### Calculated values of formation energy, mean nearest-neighbour distance and band gap for crystals of space group Cc

The following table collects the calculated formation energy, mean nearest-neighbour distance and band gap of 10 crystals of space group Cc. The calculations were carried out in VASP 6.6.1 at the PBE level.

<table>
<tr><th>crystal</th><th>formation energy (eV/atom)</th><th>mean nearest-neighbour distance (Å)</th><th>band gap (eV)</th></tr>
<tr><td>Al3SbP2</td><td>-0.44</td><td>2.43</td><td>1.22</td></tr>
<tr><td>NbSbO5</td><td>-2.00</td><td>1.92</td><td>2.11</td></tr>
<tr><td>AlGaO3</td><td>-2.36</td><td>1.80</td><td>3.10</td></tr>
<tr><td>AlInO3</td><td>-2.20</td><td>1.84</td><td>2.25</td></tr>
<tr><td>Al3As2P</td><td>-0.53</td><td>2.42</td><td>1.50</td></tr>
<tr><td>CoNi2Ru</td><td>0.10</td><td>2.50</td><td>0.00</td></tr>
<tr><td>ZrTi3Si4</td><td>-0.79</td><td>2.50</td><td>0.00</td></tr>
<tr><td>NbBiO5</td><td>-1.68</td><td>1.97</td><td>0.69</td></tr>
<tr><td>HfCO4</td><td>-2.17</td><td>1.60</td><td>4.32</td></tr>
<tr><td>NbAsO5</td><td>-1.82</td><td>1.81</td><td>2.03</td></tr>
</table>

In the series NbAsO5 2.03 eV, NbSbO5 2.11 eV, NbBiO5 0.69 eV, a single element is replaced by the next one down its group, but the band gap does not change in one direction throughout. Crystals with a larger band gap tend to have a smaller mean nearest-neighbour distance. A counterexample is provided by Al3SbP2 and NbBiO5. The band gap is 1.22 eV for Al3SbP2 and 0.69 eV for NbBiO5, so that of Al3SbP2 is larger. The mean nearest-neighbour distance is 2.43 Å for Al3SbP2 and 1.97 Å for NbBiO5, so that of Al3SbP2 is larger.